## Transverse speed of sound and Poisson's ratio of crystals that contain nickel

The transverse speed of sound and Poisson's ratio listed here for 9 crystals that contain nickel are calculated values (MACE-MPA-0, MACE 0.3.16).

| crystal | structure | transverse speed of sound (km/s) | Poisson's ratio |
|---|---|---|---|
| NiPdSi2 | P2_1/m | 3.112 | 0.32 |
| MgNi2Te3 | P6_322 | 1.718 | 0.37 |
| Ni2TeO6 | P4_2/mnm | 3.344 | 0.28 |
| Ni5Pd | P2/m | 3.025 | 0.31 |
| Co2Ni2SiGe3 | Pm | 2.962 | 0.31 |
| VNiPt | P4/nmm | 1.370 | 0.43 |
| NiCuAuSn | Pmn2_1 | 1.544 | 0.39 |
| Ta4CoNi3Si4 | Pm | 3.224 | 0.30 |
| FeCo3Ni3Pt | P-4m2 | 3.066 | 0.29 |

Sorting by transverse speed of sound roughly reverses the order by Poisson's ratio, with lower Poisson's ratios mostly among crystals of higher transverse speed of sound. Not every pair fits. Although the transverse speed of sound of NiPdSi2 is higher than that of Ni5Pd (3.112 km/s, 3.025 km/s), its Poisson's ratio, 0.32, is higher than the 0.31 of Ni5Pd. The transverse speed of sound is highest for Ni2TeO6 (3.344 km/s) and lowest for VNiPt (1.370 km/s).